**The density and mean nearest-neighbour distance of crystals that contain oxygen as calculated**

For 17 crystals that contain oxygen, the following table gives the density and mean nearest-neighbour distance. These values come from calculations with revPBE+D3(BJ), carried out in VASP. The column for mean atomic mass stands apart from the rest, because it is determined by the formula rather than obtained from the calculations.

| crystal | structure | mean atomic mass (u) | density (g/cm³) | mean nearest-neighbour distance (Å) |
|---|---|---|---|---|
| MgSnO2 | P2_1/m | 43.8 | 4.742 | 2.04 |
| SiGe3O8 | P3m1 | 31.2 | 2.492 | 1.69 |
| HgO | rock salt | 108.3 | 12.260 | 2.45 |
| Si2CO2 | I-4m2 | 20.0 | 3.166 | 1.72 |
| HgO | P3_121 | 108.3 | 10.587 | 2.08 |
| Si3GeO8 | P3m1 | 23.7 | 2.148 | 1.62 |
| HgO | P3_221 | 108.3 | 10.587 | 2.08 |
| CaZn5O6 | P3m1 | 38.6 | 4.942 | 2.00 |
| GeO2 | P6_3/mmc | 34.9 | 2.622 | 1.75 |
| SiGeO4 | Cmmm | 27.5 | 5.202 | 1.81 |
| In2Ag3BiO6 | C2/m | 71.5 | 7.419 | 2.13 |
| InAgO2 | R-3m | 63.7 | 7.059 | 2.12 |
| MgZnO2 | Pmn2_1 | 30.4 | 4.217 | 1.97 |
| KBiO2 | R-3m | 70.0 | 6.637 | 2.53 |
| Ca3GeO | Pm-3m | 41.8 | 3.418 | 2.53 |
| SiO2 | P6_3/mmc | 20.0 | 1.930 | 1.61 |
| HgO | Pnma | 108.3 | 10.584 | 2.07 |

The table suggests that the mean nearest-neighbour distance follows the mean atomic mass in the same direction, so that a higher mean atomic mass generally goes along with a larger mean nearest-neighbour distance. A counterexample is provided by HgO (Pnma), whose mean atomic mass of 108.3 u is higher than the 41.8 u of Ca3GeO, while its mean nearest-neighbour distance (2.07 Å) is nevertheless smaller than the 2.53 Å of Ca3GeO.